Calculated electron affinity, minimum direct gap and ionisation energy for films that contain oxygen

Below you find the electron affinity, minimum direct gap and ionisation energy for 11 films that contain oxygen. The numbers are calculated values. We used vdW-DF-C09 in SIESTA 5.4.2. The structures used here come from an earlier relaxation with PBEsol.

| crystal | crystal structure | film | electron affinity (eV) | minimum direct gap (eV) | ionisation energy (eV) |
|---|---|---|---|---|---|
| Al2O3(0001) | R-3c | 6.5 Å | 2.01 | 5.215 | 7.21 |
| LiIO3(10-10) | P6_3 | 18.7 Å | 3.01 | 3.353 | 6.34 |
| GaInO3(0001) | R-3 | 9.4 Å | 4.61 | 1.905 | 6.50 |
| MgZn3O4(11-20) | P3m1 | 8.1 Å | 4.08 | 1.847 | 5.92 |
| SiGeO4(001) | P2_1 | 14.1 Å | 5.05 | 2.939 | 7.97 |
| TaNbO5(010) | Cm | 5.8 Å | 3.74 | 2.424 | 6.03 |
| Li4TaAlO6(010) | Amm2 | 15.5 Å | 2.03 | 3.410 | 5.17 |
| Cu2O(111) | Pn-3m | 7.3 Å | 4.39 | 0.663 | 5.06 |
| Ta2O5(010) | Pmmn | 6.5 Å | 3.65 | 2.852 | 5.42 |
| SrZnO2(001) | Pnma | 5.6 Å | 2.59 | 2.571 | 5.16 |
| TiO2(001) | I4_1/amd | 4.8 Å | 4.20 | 2.172 | 6.03 |

Compare the minimum direct gap with the electron affinity. On the whole, a larger minimum direct gap comes with a smaller electron affinity. The tendency does not always hold. For SiGeO4(001) the minimum direct gap is 2.939 eV, for MgZn3O4(11-20) it is 1.847 eV. The electron affinity of SiGeO4(001) is 5.05 eV, which is larger than the 4.08 eV of MgZn3O4(11-20).